I ran PW91 calculations in VASP for 10 crystals that contain oxygen, and the table gives the net spin moments per atom that came out of them. The crystal structures used here had already been relaxed with PBEsol. The column for mean atomic mass needs no calculation. It follows from the formula of each crystal.

| crystal | structure | mean atomic mass (u) | net moment per atom (μB) |
|---|---|---|---|
| SrVO3 | cubic perovskite | 37.31 | 0.00 |
| CoRh2O4 | spinel | 46.96 | 0.00 |
| MnRh2O4 | spinel | 46.39 | 0.00 |
| Li8VO6 | R-3 | 13.50 | 0.07 |
| Ti3VO8 | C2/m | 26.88 | 0.08 |
| Ni2CuO4 | spinel | 34.99 | 0.11 |
| RhMoS2O2 | Cmmm | 49.16 | 0.13 |
| NaSr3IrO6 | R-3c | 52.19 | 0.18 |
| Rh2Pb2O5 | P4/mmm | 77.80 | 0.18 |
| TiNbV2O8 | Pm | 30.89 | 0.21 |

As far as this table goes, the mean atomic mass does not follow the net spin moment per atom in any recognisable way.